Calculations with LDA in CP2K provided the ionisation energy, minimum direct gap and electron affinity of the 8 films that contain lanthanum listed here. Before these calculations, all structures had been relaxed with r2SCAN.

| crystal | crystal structure | film | ionisation energy (eV) | minimum direct gap (eV) | electron affinity (eV) |
|---|---|---|---|---|---|
| LaVO4(110) | I4_1/amd | 10.5 Å | 7.4 | 2.763 | 4.594 |
| La2ZnNiO6(11-20) | R-3 | 11.0 Å | 6.4 | 0.491 | 5.877 |
| LaSeF(11-20) | P6_3/mmc | 4.2 Å | 6.2 | 1.737 | 4.460 |
| LaCO(010) | C2/m | 4.0 Å | 5.2 | 3.646 | 1.671 |
| La2SbTe3(100) | P4/nmm | 8.8 Å | 4.8 | 0.197 | 4.647 |
| La2SO2(11-20) | P-3m1 | 4.0 Å | 4.8 | 2.833 | 2.133 |
| LaCuSO(100) | P4/nmm | 7.9 Å | 4.2 | 1.808 | 2.510 |
| LaSO(110) | Cmce | 10.7 Å | 3.7 | 1.853 | 2.034 |

LaCO(010) shows the largest minimum direct gap in the table, 3.646 eV, while La2SbTe3(100) shows the smallest, 0.197 eV. Crystals with a larger minimum direct gap mostly have a smaller electron affinity. LaVO4(110) does not follow this tendency: its minimum direct gap is larger than that of LaCuSO(100) (2.763 eV compared with 1.808 eV), yet its electron affinity is larger (4.594 eV compared with 2.510 eV).